This entry collects density and mean nearest-neighbour distance of 10 crystals of two elements. We calculated everything with MACE-MPA-0, using MACE. For the mean atomic mass, the formula is all we need, so it isn't a result of the calculations.

| crystal | structure | density (g/cm³) | mean nearest-neighbour distance (Å) | mean atomic mass (u) |
|---|---|---|---|---|
| GaTe | CsCl type | 6.7 | 3.17 | 98.7 |
| FeS2 | Pa-3 | 5.0 | 2.21 | 40.0 |
| V2C | CdI2 type | 5.8 | 2.02 | 38.0 |
| TiTe | WC type | 6.9 | 2.79 | 87.7 |
| ReO3 | P6_322 | 8.1 | 1.91 | 58.6 |
| BiO2 | fluorite | 9.4 | 2.40 | 80.3 |
| AgAu5 | R32 | 16.7 | 2.93 | 182.1 |
| Ti2Ag | P6_3/mmc | 6.4 | 2.73 | 67.9 |
| MnO | rock salt | 5.0 | 2.27 | 35.5 |
| RuW | Cmmm | 15.7 | 2.63 | 142.5 |

- Of all crystals in the table, GaTe has the largest mean nearest-neighbour distance (3.17 Å) and ReO3 the smallest mean nearest-neighbour distance (1.91 Å).
- There is a general tendency for a higher mean atomic mass to come with a larger mean nearest-neighbour distance.
- Not every pair follows it. For ReO3 the mean atomic mass is 58.6 u and for MnO it is 35.5 u, but the mean nearest-neighbour distance of ReO3 (1.91 Å) is smaller than that of MnO (2.27 Å).